Point defects in crystals that contain sulfur and their calculated distance to the site's neighbours, change in volume per atom and substitution energy

The following table gives calculated values of distance to the site's neighbours, change in volume per atom and substitution energy for 12 point defects in crystals that contain sulfur. The calculations were carried out in Quantum ESPRESSO at the PBEsol level.

```
crystal     crystal structure                                                                defect  mean distance to neighbours (Å)  change in volume (%)  substitution energy (eV)
Pb2SeS                 P4/mmm  Sb-doped, +0.75% biaxial strain in the (001) plane, cell of 32 atoms                           3.0598                 0.147                     1.819
TiSn3S8                  R-3m                                            Te-doped, cell of 24 atoms                           2.8893                 2.794                     0.699
SnS2                 I4_1/amd                                            Ca-doped, cell of 24 atoms                           2.8045                 3.437                    −0.463
TiWCS                   P-6m2                                            Br-doped, cell of 32 atoms                           2.7523                 1.765                     1.839
Sc2ZrAs2S2               Pmmm                                            Se-doped, cell of 28 atoms                           2.7056                 0.783                     0.349
TlS                    I4/mcm                                            Cd-doped, cell of 32 atoms                           2.5721                −2.569                    −0.385
Zn2Cd2SeS3               P3m1                                            Hg-doped, cell of 32 atoms                           2.5492                 1.678                     1.138
KCu4S3                 P4/mmm                                            Se-doped, cell of 32 atoms                           2.5164                 1.011                     0.239
LiNbS3                    R-3                                            Zn-doped, cell of 30 atoms                           2.5097                −1.555                     1.253
CdS                       R3m  Au-doped, −0.75% biaxial strain in the (111) plane, cell of 32 atoms                           2.4505                −0.506                     2.310
Nb2CS                P6_3/mmc                                             O-doped, cell of 32 atoms                           2.3973                −0.382                    −0.975
Sc2CdS4                spinel                                            Cu-doped, cell of 28 atoms                           2.3175                −2.900                     1.471
```

As a rule, though not without exceptions, the crystals with a larger distance to the site's neighbours are also those with a larger change in volume per atom. Not all crystals follow the trend, as Sb-doped Pb2SeS and Br-doped TiWCS show. The distance to the site's neighbours is larger for Sb-doped Pb2SeS (3.0598 Å versus 2.7523 Å), but the change in volume per atom of Sb-doped Pb2SeS, 0.147 %, is smaller than that of Br-doped TiWCS, 1.765 %. In the results for Cd-doped TlS and O-doped Nb2CS, the expected ordering is broken once more, as the change in volume per atom of Cd-doped TlS, −2.569 %, is smaller than the −0.382 % of O-doped Nb2CS, even though Cd-doped TlS has the larger distance to the site's neighbours, with 2.5721 Å compared with 2.3973 Å.

The defect energies are for neutral defects, with atoms exchanged against the pure elements.